Using MACE 0.3.16 with MACE-MPA-0, the volume per atom and density were calculated for 8 crystals that contain tungsten, and the results are gathered in the table. The mean atomic mass in the table requires no calculation, since it follows from the formula.

```
crystal	structure	volume per atom (Å³)	density (g/cm³)	mean atomic mass (u)
WMo2C3	P-6m2	10.3	11.10	68.6
WSiC	I4mm	12.4	9.98	74.6
ZrWN2	P4/mmm	11.3	11.14	75.8
NbW3C4	Imm2	10.6	13.60	86.6
TaCo6W	P4/mmm	11.9	12.50	89.8
Cu2W	P6/mmm	13.1	13.17	103.6
FeW	Cmmm	13.5	14.70	119.8
W4Mo3	I4/mmm	15.9	15.30	146.2
```

- Broadly, crystals with a higher mean atomic mass also tend to have a larger volume per atom.
- Still, there are departures from the trend, such as NbW3C4 and WSiC. Here NbW3C4 has the higher mean atomic mass, at 86.6 u against 74.6 u, while its volume per atom is smaller, at 10.6 Å³ against 12.4 Å³.
- Of the crystals in the table, 3 contain carbon. Their mean volume per atom is 11.1 Å³, against 13.1 Å³ for the others.
- Of all entries, W4Mo3 shows the largest volume per atom, 15.9 Å³, and WMo2C3 the smallest, 10.3 Å³.